### Mean nearest-neighbour distance, formation energy and density for a set of crystals that contain zirconium

The table lists the mean nearest-neighbour distance, formation energy and density of 11 crystals that contain zirconium, calculated with r2SCAN in VASP.

| crystal | structure | mean nearest-neighbour distance (Å) | formation energy (eV/atom) | density (g/cm³) |
|---|---|---|---|---|
| BaSrZr2O6 | Fm-3m | 2.263 | -3.62 | 5.73 |
| ZrNbN2 | Fd-3m | 2.244 | -1.59 | 7.75 |
| Zr4Hf2C3N3 | Cm | 2.289 | -1.61 | 8.95 |
| Zr3Ta5Si8 | Pm | 2.530 | -0.62 | 9.11 |
| ZrHfRu4Si4 | P4/mmm | 2.486 | -0.81 | 8.47 |
| ZrGe2SnO6 | P4/mmm | 2.182 | -1.66 | 5.58 |
| Zr3NbWMoN6 | Cm | 2.201 | -1.15 | 8.80 |
| ZrNbC2 | Pmmn | 2.265 | -0.90 | 7.14 |
| Sr2ZrTaO6 | P4/mmm | 2.201 | -3.36 | 6.58 |
| ZrHf3O8 | Cmmm | 2.180 | -3.82 | 9.74 |
| Sr2ZrHfP4 | P-1 | 2.739 | -1.23 | 5.21 |

Density and formation energy do not appear to be related in any clear way here. The density ranges from 5.21 g/cm³ for Sr2ZrHfP4 to 9.74 g/cm³ for ZrHf3O8. Averaged over the 3 crystals that contain strontium, the density is 5.84 g/cm³. For the remaining crystals the mean is 8.19 g/cm³.